**Calculated density and shear modulus of crystals of three elements**

Below are the density and shear modulus of 14 crystals of three elements. All values come from PET-OMat-S calculations run in UPET.

```
crystal,density (g/cm³),shear modulus (GPa)
Al2PN (Pmc2_1),2.7,64
ScAlB4 (Pmmm),3.5,141
Ti2PN (P4/mmm),4.6,93
ZnRhP2 (R3m),5.0,5
Zr6CN5 (P2/m),7.1,138
Fe3RuC4 (R3),7.4,116
LaGa5Pt (P4/mmm),8.0,45
CuPdP (P-62m),8.1,15
GaAuBi2 (P3m1),8.5,3
Co3AuSn4 (P2/m),9.5,38
GaFe6Pt (P4/mmm),9.9,47
NiRuMo6 (Pm-3),10.2,93
InFe6Pb5 (Imm2),10.4,27
CoNiRu2 (R-3m),10.7,127
```

The highest density in the table belongs to CoNiRu2 (10.7 g/cm³), and the lowest to Al2PN (2.7 g/cm³). In this table there is no clear relation between the shear modulus and the density. The 3 crystals that contain nitrogen have a mean density of 4.8 g/cm³, compared with 8.3 g/cm³ for the others.